## Crystals of two elements: computed volume per atom and density

We calculated volume per atom and density for 6 crystals of two elements with SCAN in VASP, and the results are collected in the table below. Mean atomic mass is listed for reference only. It comes from the formula, not from the calculations.

| crystal | volume per atom (Å³) | density (g/cm³) | mean atomic mass (u) |
|---|---|---|---|
| IrRu (WC type) | 13.5 | 18.1 | 147 |
| CdSe (wurtzite) | 28.7 | 5.5 | 96 |
| TiPd (P4/mmm) | 15.1 | 8.5 | 77 |
| CoP (P4/mmm) | 10.8 | 6.9 | 45 |
| CoO (WC type) | 9.2 | 6.7 | 37 |
| CoO (rock salt) | 9.3 | 6.7 | 37 |

In most cases a higher mean atomic mass goes along with a larger volume per atom. The trend breaks for IrRu and CdSe. With 147 u against 96 u, the mean atomic mass of IrRu is higher, while its volume per atom of 13.5 Å³ is smaller than the 28.7 Å³ of CdSe.

For volume per atom, the mean is 9.8 Å³ across the 3 crystals that contain cobalt and 19.1 Å³ across the others. The volume per atom is largest for CdSe, at 28.7 Å³, and smallest for CoO (WC type), at 9.2 Å³.